## Crystals of space group Fm-3m that contain oxygen with their computed density, formation energy and lattice parameter a

Here you will find 9 crystals of space group Fm-3m that contain oxygen with their density, formation energy and lattice parameter a, each value calculated using PBE as implemented in CP2K.

```
crystal	density (g/cm³)	formation energy (eV/atom)	a (Å)
BaCaSn2O6	5.896	-1.974	8.32
NaLaTi2O6	4.947	-2.988	7.80
Ba2ZrTiO6	5.962	-3.183	8.28
KLaHf2O6	7.553	-3.240	8.22
ScTaPb2O6	8.907	-2.405	8.19
Ba2ZnTeO6	6.538	-1.840	8.30
Sr2SnPbO6	6.546	-1.787	8.46
Sr2TaGaO6	6.832	-2.801	7.98
YPb2BiO6	8.380	-1.530	8.62
```

At 8.62 Å, YPb2BiO6 tops the table in lattice parameter a, while NaLaTi2O6 sits at the bottom with 7.80 Å. By and large, the formation energy and the lattice parameter a rise together here: where the formation energy is higher, the lattice parameter a is usually larger too. NaLaTi2O6 runs against this trend. Its formation energy is higher than that of KLaHf2O6 (-2.988 eV/atom against -3.240 eV/atom), yet its lattice parameter a is smaller (7.80 Å against 8.22 Å). The 3 crystals that contain lead have a mean lattice parameter a of 8.42 Å. The others average 8.15 Å. Bear in mind that volumes from PBE tend to be a little too large, which makes the densities a little too low.